Table contents: minimum direct gap, formation energy and effective electron mass of 6 crystals of space group Pm, from PBE+D3(BJ) calculations performed with VASP.

```
crystal,minimum direct gap (eV),formation energy (eV/atom),electron mass (mₑ)
Sn4Se5S3,0.78,-0.422,0.292
In4Se3S,0.38,-0.502,0.079
SbAsF6,4.98,-2.232,1.701
CdGeI4,2.20,-0.747,0.627
TaReS4,1.38,-1.009,0.646
As4Se3SI4,1.17,-0.324,0.234
```

The formation energy of As4Se3SI4, -0.324 eV/atom, is the maximum of the set. The minimum, -2.232 eV/atom, belongs to SbAsF6. In most cases the effective electron mass is smaller where the formation energy is higher. Compared with In4Se3S, Sn4Se5S3 has a higher formation energy (-0.422 eV/atom against -0.502 eV/atom), while its effective electron mass is larger (0.292 mₑ against 0.079 mₑ). For the subset of 3 crystals that contain selenium, the mean formation energy is -0.416 eV/atom. For the remaining crystals it is -1.329 eV/atom.